A look at work function and density of states near the Fermi level in sheets that contain selenium

For 11 sheets that contain selenium, the work function and density of states near the Fermi level listed here come from calculations with LDA, carried out in PySCF. The structures themselves were not optimized in this step but had already been relaxed with PBE+D3(BJ).

| crystal | form | work function (eV) | DOS within 0.2 eV of the Fermi level (states/eV per atom) |
|---|---|---|---|
| ReMoSe2S2 | single layer | 4.3 | 0.5 |
| Bi3Se4 | 2 layers | 4.8 | 0.4 |
| MoTeSe | 2 layers | 4.9 | 0.3 |
| ZrTeSe | parallel, Se over Te | 5.2 | 0.2 |
| HfNbSe4 | 2 layers | 5.2 | 0.4 |
| TaSnSe4 | single layer | 5.5 | 0.4 |
| GeSe2 | turned 180°, Se over a deeper Se | 5.8 | 0.3 |
| TiMoSe4 | 2 layers | 5.8 | 0.6 |
| NbSe2 | turned 180°, Se over a hollow | 5.8 | 0.9 |
| NbWSe2S2 | 2 layers | 5.9 | 0.6 |
| TiSnSe4 | 2 layers | 5.9 | 0.2 |

Knowing the density of states near the Fermi level of a crystal here says little about its work function, as the two do not follow each other in any clear way.